Summary: mean nearest-neighbour distance, minimum direct gap and ionisation energy of single layers

The table lists the mean nearest-neighbour distance, minimum direct gap and ionisation energy of 10 single layers, which I calculated with PW91 in Quantum ESPRESSO.

| crystal | mean nearest-neighbour distance (Å) | minimum direct gap (eV) | ionisation energy (eV) |
|---|---|---|---|
| PbSb2Te4 | 3.110 | 1.06 | 5.199 |
| Sc2PbTe4 | 2.981 | 1.30 | 5.485 |
| InTe | 2.850 | 1.36 | 5.473 |
| InSe | 2.677 | 1.46 | 6.008 |
| InS | 2.553 | 1.71 | 6.393 |
| AgBiCl4 | 2.731 | 1.80 | 6.481 |
| CaHgCl4 | 2.733 | 2.61 | 7.787 |
| MgI2 | 2.948 | 3.98 | 6.523 |
| CaCdCl4 | 2.689 | 4.09 | 8.101 |
| MgBr2 | 2.699 | 4.77 | 7.467 |

The minimum direct gap and the ionisation energy tend to go together: a larger minimum direct gap mostly comes with a higher ionisation energy. InTe and Sc2PbTe4 go against this. InTe has the larger minimum direct gap of the two (1.36 eV against 1.30 eV), but its ionisation energy of 5.473 eV is lower than the 5.485 eV of Sc2PbTe4. The largest minimum direct gap I found is that of MgBr2 (4.77 eV). The smallest minimum direct gap is that of PbSb2Te4 (1.06 eV). Averaged over the 3 crystals that contain tellurium, the minimum direct gap is 1.24 eV, against 2.92 eV for the rest.